# Mean nearest-neighbour distance, density and formation energy of crystals of space group Cm

Here are calculated values for 9 crystals of space group Cm, covering mean nearest-neighbour distance, density and formation energy, obtained with PBE+D3 using SIESTA 5.4.2. The mean atomic mass in the table is not a calculated result but follows directly from the formula.

```
crystal        mean nearest-neighbour distance (Å)  density (g/cm³)  mean atomic mass (u)  formation energy (eV/atom)
AlGa5P6                                      2.380             3.72                 46.79                       -0.46
Al2GaIn2As5                                  2.514             4.71                 72.79                       -0.37
Mg3ZnSe4                                     2.529             3.67                 56.77                       -1.12
Cd3HgTeS3                                    2.581             5.73                 95.20                       -0.54
Zn3Cd5Te8                                    2.731             5.64                111.19                       -0.32
Mg3Cd4Te6Se                                  2.752             4.85                 97.65                       -0.60
In3Sb3Te4SeS4                                2.776             5.66                 95.16                       -0.38
BiSb3Te3Se3                                  2.932             6.37                119.40                       -0.23
Bi2Sb2Te4SeS                                 2.999             6.70                128.29                       -0.25
```

- On the whole, a higher mean atomic mass goes along with a larger mean nearest-neighbour distance in this set.
- This does not hold for Zn3Cd5Te8 and In3Sb3Te4SeS4: the mean atomic mass of Zn3Cd5Te8 is higher (111.19 u compared with 95.16 u), but its mean nearest-neighbour distance is smaller, 2.731 Å against 2.776 Å.
- Bi2Sb2Te4SeS has the largest mean nearest-neighbour distance in the table at 2.999 Å, while AlGa5P6 has the smallest at 2.380 Å.